For 7 crystals of space group I-4m2 I have computed the Poisson's ratio, longitudinal speed of sound, mean nearest-neighbour distance and elastic constant C44 with PW91, using SIESTA. The results are collected in the table below.

```
crystal     Poisson's ratio  longitudinal speed of sound (km/s)  mean nearest-neighbour distance (Å)  C44 (GPa)
ZnCd2Te3              0.350                               2.975                                 2.79       12.6
AlIn2SbAs2            0.278                               4.120                                 2.64       32.4
ZnCd2Se3              0.349                               3.748                                 2.60       23.3
AlIn2SbP2             0.283                               4.621                                 2.56       34.3
ZnCd2S3               0.345                               4.479                                 2.48       29.6
Al3As2N               0.269                               6.413                                 2.25       55.5
Al3P2N                0.265                               8.272                                 2.19       68.2
```

Looking down the table, I see that the crystals with a higher longitudinal speed of sound mostly show a smaller mean nearest-neighbour distance. I note an exception in AlIn2SbAs2 and ZnCd2Se3. Although AlIn2SbAs2 has a higher longitudinal speed of sound (4.120 km/s) than ZnCd2Se3 (3.748 km/s), its mean nearest-neighbour distance of 2.64 Å is larger than the 2.60 Å found for ZnCd2Se3. The mean nearest-neighbour distance ranges from 2.19 Å for Al3P2N to 2.79 Å for ZnCd2Te3.